Computed ionisation energy and band gap of films with (100) faces

We report the ionisation energy and band gap of 15 films with (100) faces. Each value was calculated with HSE06, as implemented in VASP. The calculations start from structures previously relaxed with PBE.

```
crystal         crystal structure             film  ionisation energy (eV)  band gap (eV)
GeSnO4(100)               P-42_1m            7.0 Å                     9.2          3.135
TiO2(100)                    C2/m            5.9 Å                     8.9          4.901
CdSO4(100)                 Pmn2_1            9.9 Å                     8.9          4.621
SiGeO4(100)                  P2_1           13.2 Å                     7.8          2.710
Li4AgCl5(100)              I4/mmm            7.5 Å                     7.3          4.612
Al2InAs2P(100)               Imm2            4.1 Å                     6.0          2.605
Cu3I2Br(100)                 Imm2            6.3 Å                     6.0          2.233
ZrO2(100)                P4_2/nmc            5.4 Å                     5.9          4.110
Zn3Te2S(100)                I-4m2            4.2 Å                     5.8          2.752
ZnHg2Te3(100)                Imm2            9.1 Å                     5.5          1.508
BaHCl(100)                 P4/nmm           11.1 Å                     5.5          4.448
Si3Ge2Sn(100)                Imm2  4.1 Å, H-capped                     5.3          2.302
Si2Sn(100)                   C2/m  6.2 Å, H-capped                     5.2          1.797
Pb5Te2Se3(100)               C2/m            6.5 Å                     4.9          0.811
SnPbSe2(100)               P4/nmm            8.7 Å                     4.8          1.369
```

Where the ionisation energy is higher, the band gap is usually larger too. The trend does not hold for SiGeO4(100) and BaHCl(100). Although the ionisation energy of SiGeO4(100) is higher (7.8 eV compared with 5.5 eV), its band gap is smaller, at 2.710 eV against 4.448 eV.